We calculated volume per atom and net spin moment per atom for 7 crystals of space group P6_3mc that contain oxygen with PBE+U in VASP, and the results are collected in the table below.

| crystal | volume per atom (Å³) | net moment per atom (μB) |
|---|---|---|
| ScCr3CuO8 | 11.09 | 0.5 |
| V3Mn2O8 | 11.68 | 1.0 |
| Na2TaMn3O8 | 11.94 | 0.9 |
| RbVCd4O7 | 15.45 | 0.0 |
| NiHg3O4 | 16.53 | 0.0 |
| K6NiO4 | 19.26 | 0.2 |
| K6MnO4 | 19.89 | 0.0 |

Crystals that contain manganese (3 of them) average 0.6 μB in net spin moment per atom, compared with 0.2 μB for the remainder. Sorting by volume per atom mostly sorts by net spin moment per atom in reverse: crystals with a larger volume per atom generally show a smaller net spin moment per atom. The trend breaks for K6NiO4 and RbVCd4O7. With 19.26 Å³ against 15.45 Å³, the volume per atom of K6NiO4 is larger, while its net spin moment per atom of 0.2 μB is larger than the 0.0 μB of RbVCd4O7.